The following Debye temperature and electron mean free path at 300 K values were obtained from unnamed-code calculations with PBEsol. The set comprised 12 crystals with the rock-salt structure.

```
crystal	elastic Debye temperature (K)	electron mean free path at 300 K (nm)
NbC	768.9	4
TaC	591.0	5
ScS	508.9	3
HfC	549.3	24
ScP	548.6	31
HfN	506.0	6
LaSe	253.7	7
YSe	280.1	4
ScAs	411.4	28
YSb	266.0	29
TiC	945.6	22
LuS	294.0	4
```

The upper end of the electron mean free path at 300 K range was 31 nm, for ScP. The lower end was 3 nm, for ScS. The Debye temperature did not follow the electron mean free path at 300 K in any evident way.